For 9 crystals of two elements, the band gaps were computed with r2SCAN0. The program used was VASP. The table summarises the results. The geometry of each crystal was fixed in advance by a relaxation with PBEsol. We should point out that the mean atomic mass is simply obtained from the formula and was not calculated.

| crystal | structure | mean atomic mass (u) | band gap (eV) |
|---|---|---|---|
| CdS | zinc blende | 72.23 | 3.1 |
| HfC | zinc blende | 95.25 | 1.8 |
| HgS | zinc blende | 116.33 | 1.2 |
| ZrC | zinc blende | 51.62 | 1.7 |
| ZrSe2 | Pca2_1 | 83.06 | 2.1 |
| TiC | zinc blende | 29.94 | 2.0 |
| ScN | P6_3/mmc | 29.48 | 2.5 |
| SnO2 | P3_221 | 50.24 | 4.4 |
| CaF2 | fluorite | 26.02 | 10.6 |

- Among these crystals, the band gap is largest for CaF2 and smallest for HgS, with values of 10.6 eV and 1.2 eV respectively.
- Broadly speaking, the band gap decreases as the mean atomic mass increases in this set, so that a higher mean atomic mass generally means a smaller band gap.
- Not every crystal fits this picture. For CdS the mean atomic mass is 72.23 u, which is higher than the 29.94 u of TiC, but for TiC the band gap is 2.0 eV, and that of CdS, 3.1 eV, is larger.
- One more exception can be observed. Here ZrSe2 shows a higher mean atomic mass than ZrC, with 83.06 u against 51.62 u, while the band gap of ZrSe2 (2.1 eV) is larger than that of ZrC (1.7 eV).
- As we go down the group in the series TiC 2.0 eV, ZrC 1.7 eV, HfC 1.8 eV, the band gap does not follow a steady trend.